This table covers 9 crystals of space group P2_1. For each it gives effective hole mass and effective electron mass, as calculated with PBEsol using VASP 6.6.1.

\begin{tabular}{lrr}
\hline
crystal & hole mass (mₑ) & electron mass (mₑ) \\
\hline
ZnCd3Se4 & 0.2 & 0.06 \\
Ge4SnC & 0.2 & 0.07 \\
K2ZnCdO3 & 0.7 & 0.21 \\
Cs2HgI4 & 0.6 & 0.42 \\
Cs2HgBr4 & 0.9 & 0.46 \\
CaLiSiHO4 & 1.6 & 0.49 \\
GaAsP2Se6 & 0.7 & 0.62 \\
YAlGaN3 & 1.3 & 0.63 \\
HfSiO4 & 1.7 & 1.19 \\
\hline
\end{tabular}

Of these crystals, HfSiO4 has the largest effective electron mass, at 1.19 mₑ. ZnCd3Se4 has the smallest effective electron mass, at 0.06 mₑ. Crystals with a larger effective electron mass mostly have a larger effective hole mass too. Compare GaAsP2Se6 and Cs2HgBr4. The effective electron mass is larger for GaAsP2Se6 (0.62 mₑ) than for Cs2HgBr4 (0.46 mₑ). The effective hole mass is smaller for GaAsP2Se6 (0.7 mₑ) than for Cs2HgBr4 (0.9 mₑ). Not all of these crystals may be possible to make. The calculations do not show this. Some are known only on paper.